I calculated the maximum zone-centre phonon frequency without LO shift and lattice parameter a of 8 crystals of the CsCl type with MACE-MPA-0, using MACE, and the table lists the results. Of the quantities listed, only the mean atomic mass is not a calculated value, because it is given by the formula.

| crystal | max. phonon at Γ, no LO shift (cm⁻¹) | mean atomic mass (u) | a (Å) |
|---|---|---|---|
| MgNi | 252.20 | 41.50 | 3.049 |
| ScNi | 171.01 | 51.82 | 3.175 |
| MgNb | 295.09 | 58.61 | 3.344 |
| MgMo | 285.83 | 60.13 | 3.263 |
| DyMg | 204.39 | 93.40 | 3.795 |
| ZrRu | 162.29 | 96.15 | 3.277 |
| SrIn | 104.91 | 101.22 | 4.090 |
| GdZn | 117.11 | 111.31 | 3.611 |

The lattice parameter a ranges from 3.049 Å for MgNi to 4.090 Å for SrIn. I see a general tendency for the mean atomic mass to be higher in crystals whose lattice parameter a is larger. Compare MgNb and MgMo. Although the lattice parameter a of MgNb (3.344 Å) is larger than that of MgMo (3.263 Å), the mean atomic mass of MgNb (58.61 u) is lower than that of MgMo (60.13 u). The lattice parameter a hardly differs between MgMo (3.263 Å) and ZrRu (3.277 Å), yet the mean atomic mass does: 60.13 u against 96.15 u.